For 7 crystals that contain nickel, the degree of spin polarisation near the Fermi level and Fermi velocity were calculated with PBEsol using VASP, and the results are collected in the following table. Before these calculations, the structures were relaxed with a different method, PBE.

| crystal | degree of spin polarisation (%) | mean Fermi velocity (×10⁵ m/s) |
|---|---|---|
| NiPd (R-3m) | 77 | 2.8 |
| MnNiAs (half-Heusler) | 99 | 6.4 |
| FeCo2Ni (Pmm2) | 63 | 3.0 |
| Fe2NiPt (P2/m) | 57 | 3.1 |
| CrNiTe2 (P-3m1) | 29 | 3.7 |
| AlCoNi (half-Heusler) | 66 | 1.6 |
| MnNiPI (P3m1) | 53 | 3.0 |

No clear relation between the degree of spin polarisation near the Fermi level and the Fermi velocity is apparent in this table. Of the crystals listed, MnNiAs has the highest degree of spin polarisation near the Fermi level (99 %), while the lowest degree of spin polarisation near the Fermi level belongs to CrNiTe2 (29 %).